Calculated density of states near the Fermi level and volume per atom of crystals of space group P4mm

Below are 9 crystals of space group P4mm with their density of states near the Fermi level and volume per atom. The values come from calculations with PBE, run in VASP 6.6.1. Measured volumes are usually slightly smaller than those from PBE. Measured densities are correspondingly slightly higher.

```
crystal      DOS within 0.2 eV of the Fermi level (states/eV per atom)  volume per atom (Å³)
Mn2FeCo                                                           0.95                11.441
TiCoCuRu                                                          1.09                13.091
Sc2Cu3Ru3C2                                                       0.42                13.295
TiNiRuW                                                           0.94                14.334
Ti2Pt3Ir3B2                                                       0.49                14.707
InAg2SbO5                                                         0.54                15.044
TaWSi2Ge2                                                         0.25                15.053
MgCu3S4                                                           0.31                19.078
NaSr2CBr                                                          0.32                30.881
```

NaSr2CBr has the largest volume per atom in the table, 30.881 Å³. Mn2FeCo has the smallest volume per atom, 11.441 Å³. Crystals with a larger volume per atom mostly have a lower density of states near the Fermi level.

Not every pair fits. For InAg2SbO5 the volume per atom is 15.044 Å³, for Sc2Cu3Ru3C2 it is 13.295 Å³, so InAg2SbO5 has the larger volume per atom. Its density of states near the Fermi level, 0.54 states/eV per atom, is still higher than that of Sc2Cu3Ru3C2, 0.42 states/eV per atom. For volume per atom, TiCoCuRu and Sc2Cu3Ru3C2 are close, at 13.091 Å³ and 13.295 Å³. For density of states near the Fermi level they are far apart, at 1.09 states/eV per atom and 0.42 states/eV per atom.